Calculations with PBE+D3(BJ) in GPAW were carried out for 6 crystals of space group P-4m2, and the resulting elastic constant C13, lattice parameter a and band gap are collected in the table. Unlike the other columns, the mean atomic mass is taken from the formula rather than from the calculations.

```
crystal    C13 (GPa)  a (Å)  band gap (eV)  mean atomic mass (u)
MgHgI4            10   4.36          1.805                 122.1
CdHgI4            11   4.40          1.506                 136.8
CdIBr             11   4.28          1.857                 106.4
CdHgI2Br2         12   4.31          1.269                 121.1
HgIBr             12   4.34          0.931                 135.8
LiAlI4            24   4.49          0.172                  90.3
```

The highest elastic constant C13 in the table is found for LiAlI4 (24 GPa), and the lowest elastic constant C13 for MgHgI4 (10 GPa). A higher elastic constant C13 mostly goes together with a smaller band gap in this table. Exceptions exist, such as CdIBr compared with MgHgI4. The elastic constant C13 of CdIBr (11 GPa) is higher than that of MgHgI4 (10 GPa), but its band gap (1.857 eV) is larger than 1.805 eV.